This page collects the calculated effective electron mass and mean nearest-neighbour distance of 8 crystals of three elements, obtained with r2SCAN in VASP.

```
crystal   structure  electron mass (mₑ)  mean nearest-neighbour distance (Å)
LaAuO2         Pnnm               0.425                                 2.12
Y5GaN6        P-6m2               0.391                                 2.25
NaAuTe4        P2/c               0.356                                 2.76
Mg2Ge3O8       C2/m               0.344                                 1.89
Y5Al3N8        C2/m               0.337                                 2.10
InAg7O4        R-3m               0.307                                 2.10
Al2AsN           Cm               0.223                                 2.08
ZrGe5N8        R-3m               0.183                                 1.95
```

Crystals with a larger effective electron mass mostly have a larger mean nearest-neighbour distance as well. One exception is LaAuO2 compared with NaAuTe4: a larger effective electron mass (0.425 mₑ against 0.356 mₑ), but a smaller mean nearest-neighbour distance (2.12 Å against 2.76 Å). Of all entries, LaAuO2 has the largest effective electron mass (0.425 mₑ) and ZrGe5N8 the smallest effective electron mass (0.183 mₑ). Averaged over the 4 crystals that contain nitrogen, the effective electron mass is 0.284 mₑ. For the others it is 0.358 mₑ.